**Poisson's ratio, elastic constant C12, elastic constant C44 and birefringence of crystals that contain oxygen**

The following table contains calculated values of Poisson's ratio, elastic constant C12, elastic constant C44 and birefringence for 13 crystals that contain oxygen. The calculations were carried out in VASP 6.6.1 with PBE.

| crystal | Poisson's ratio | C12 (GPa) | C44 (GPa) | birefringence, extraordinary less ordinary index |
|---|---|---|---|---|
| ZrO2 (P4_2/nmc) | 0.3607 | 210.20 | 12 | -0.16 |
| SnSiO3 (cubic perovskite) | 0.2590 | 166.65 | 193 | 0.00 |
| SiO2 (rutile) | 0.2010 | 164.38 | 229 | 0.05 |
| AlGaO3 (R32) | 0.2793 | 158.02 | 95 | -0.03 |
| YAlO3 (R32) | 0.3117 | 144.86 | 69 | -0.08 |
| LaLuGa2O6 (P4/mmm) | 0.2884 | 125.68 | 78 | 0.00 |
| Mg4SiSnO8 (F-43m) | 0.2782 | 110.88 | 95 | 0.00 |
| LaScB2O6 (R-3) | 0.3361 | 108.95 | 44 | -0.10 |
| LaYGa2O6 (P-3m1) | 0.3287 | 103.28 | 91 | -0.01 |
| PbAs2O6 (P-31m) | 0.2917 | 100.98 | 40 | -0.02 |
| Ba2ZrTiO6 (Fm-3m) | 0.2427 | 91.98 | 98 | 0.00 |
| HfPbO3 (cubic perovskite) | 0.2766 | 89.05 | 72 | 0.00 |
| SrHfO3 (cubic perovskite) | 0.2460 | 74.46 | 82 | 0.00 |

The lowest birefringence in this set, -0.16, belongs to ZrO2, and the highest birefringence, 0.05, belongs to SiO2. In general, the Poisson's ratio tends to be lower where the birefringence is higher. This is a tendency, not a strict rule.

The trend does not hold everywhere. Compared with AlGaO3, LaYGa2O6 has a higher birefringence (-0.01 against -0.03), but its Poisson's ratio is higher (0.3287 against 0.2793). The 3 crystals that contain silicon have a mean birefringence of 0.02. For the others, a mean of -0.04 is found.